Each row is one of 11 films that contain aluminium. The columns give the ionisation energy, band gap, electron affinity and surface energy. These were calculated in GPAW with PBEsol.

| crystal | crystal structure | film | ionisation energy (eV) | band gap (eV) | electron affinity (eV) | surface energy (J/m²) |
|---|---|---|---|---|---|---|
| Al2O3(110) | C2/m | 8.5 Å | 6.54 | 3.367 | 3.2 | 2.04 |
| ScAl2InO6(10-10) | P-3m1 | 8.4 Å | 5.91 | 2.010 | 3.9 | 1.16 |
| Al2InP3(11-20) | P3m1 | 7.9 Å | 5.61 | 1.319 | 4.3 | 0.83 |
| AlIn3As2P2(010) | Cm | 6.2 Å | 5.19 | 0.428 | 4.8 | 0.71 |
| ZnAlSbTe(11-20) | R3m | 6.5 Å | 5.07 | 0.468 | 4.6 | 0.51 |
| Al3Sb2As(11-20) | P3m1 | 10.6 Å | 4.99 | 0.501 | 4.5 | 0.63 |
| AlN(001) | rock salt | 6.1 Å | 4.94 | 3.235 | 1.7 | 1.55 |
| AlGaSbAs(11-20) | R3m | 8.4 Å | 4.93 | 0.794 | 4.1 | 0.58 |
| Al6Sb3AsP2(010) | Cm | 18.6 Å | 4.77 | 0.350 | 4.4 | 0.63 |
| AlIn4SbP4(100) | I-4 | 14.0 Å | 4.58 | 0.876 | 3.7 | 0.83 |
| Na3AlGeSe(010) | Ima2 | 6.9 Å | 2.71 | 0.593 | 2.1 | 0.27 |

The band gap ranges from 0.350 eV for Al6Sb3AsP2(010) to 3.367 eV for Al2O3(110). The band gap and the surface energy tend to rise together. A larger band gap mostly goes with a higher surface energy.

Na3AlGeSe(010) is an exception. Its band gap is larger than that of Al6Sb3AsP2(010) (0.593 eV against 0.350 eV). But its surface energy is lower: 0.27 J/m² against 0.63 J/m². Mean band gap of the 5 crystals that contain antimony: 0.598 eV. Mean band gap of the others: 1.825 eV.